This section reports calculated values of the minimum direct gap, volume per atom and density for 12 crystals that contain barium. All calculations were carried out in VASP at the N12 level.

```
crystal,structure,minimum direct gap (eV),volume per atom (Å³),density (g/cm³)
BaSiO3,cubic perovskite,2.106,10.6,6.68
BaPdO3,P6_3/mmc,1.760,14.6,6.64
BaTiO3,cubic perovskite,1.851,12.5,6.21
BaO,rock salt,2.154,20.8,6.12
BaZn3O4,Cmmm,0.724,15.4,5.35
Ba2SO,Pmma,1.514,25.4,5.28
BaPdS3,P6_3/mmc,0.450,22.3,5.06
BaMg2N2,P-3m1,1.161,15.3,4.65
BaMg2Sb2,P-3m1,1.310,31.4,4.55
BaMg2As2,P-3m1,1.316,26.1,4.28
BaS2,Immm,1.517,29.6,3.76
BaMg2P2,P-3m1,1.771,23.8,3.45
```

The crystals BaMg2Sb2 and BaSiO3 mark the two ends of the range in volume per atom, with 31.4 Å³ and 10.6 Å³, respectively. The data suggest an inverse link between volume per atom and density, in the sense that a lower density is mostly found together with a larger volume per atom.

Against this tendency, BaMg2Sb2 has a larger volume per atom than BaMg2P2 (31.4 Å³ and 23.8 Å³) but a higher density (4.55 g/cm³ and 3.45 g/cm³). Although the atoms of BaMg2Sb2 occupy more volume than those of BaMg2P2, BaMg2Sb2 has the higher density. This follows entirely from the mean atomic mass, which is 85.9 u for BaMg2Sb2 and 49.6 u for BaMg2P2. For the rest of the table the mean volume per atom is 24.8 Å³, whereas for the 6 crystals that contain oxygen it is 16.6 Å³.